# Computed Fermi velocity, density and formation energy of crystals that contain silver

For 8 crystals that contain silver, the Fermi velocity, density and formation energy were calculated with PBEsol, using VASP, and are given in the following table.

```
crystal   structure  mean Fermi velocity (×10⁵ m/s)  density (g/cm³)  formation energy (eV/atom)
Ag3Au          R-3m                           13.34            12.94                     -0.0235
Li2InAg     Heusler                           11.01             6.02                     -0.2638
ZrAg         P4/mmm                            5.31             8.73                     -0.0682
SrIn2Ag      P4/mmm                            6.88             7.14                     -0.2630
NiCuAgPt       Pmmm                            4.27            13.29                      0.0138
LiAgSe       P4/mmm                            4.97             4.67                     -0.3913
GaCu2Ag      P4/mmm                           10.59             9.36                     -0.0260
TlAgSe2        R-3m                            5.68             8.65                     -0.1456
```

Without exception, the order of the crystals by formation energy is identical to their order by density. Of all crystals listed, NiCuAgPt has the highest formation energy (0.0138 eV/atom) and LiAgSe the lowest (-0.3913 eV/atom).